Distance to the site's neighbours and change in volume per atom across point defects in crystals that contain lead

Below are the distance to the site's neighbours and change in volume per atom of 10 point defects in crystals that contain lead, each calculated with PBEsol using GPAW.

```
crystal    crystal structure                      defect  mean distance to neighbours (Å)  change in volume (%)
Ge3Pb                 P6_3mc  Ga-doped, cell of 32 atoms                             2.46                  -2.2
SiPbC2                  P3m1                    11.1% Ga                             2.13                   0.9
Si3Pb                    R3m   P-doped, cell of 28 atoms                             2.53                  -0.3
NbFePb2O6               Pmm2                     16.7% N                             2.03                  -2.3
Li3Pb                  Fm-3m  In-doped, cell of 32 atoms                             2.89                  -0.2
Pb5SeS4                 Immm                       25% P                             2.89                  -2.1
Ta6SnPb                 Pm-3  Ga-doped, cell of 32 atoms                             2.86                  -1.0
SiSn2Pb                 Pmm2                    12.5% In                             2.69                  -0.9
SnPbSeS                 Pmm2                     12.5% P                             2.88                  -0.7
Ge3PbO8                 Immm  Sb-doped, cell of 24 atoms                             2.01                   4.9
```

Sorting by distance to the site's neighbours does not bring the change in volume per atom into any recognisable order. NbFePb2O6 with 16.7% N and Sb-doped Ge3PbO8 share almost the same distance to the site's neighbours, at 2.03 Å and 2.01 Å, but their change in volume per atom differs, -2.3 % for NbFePb2O6 with 16.7% N and 4.9 % for Sb-doped Ge3PbO8.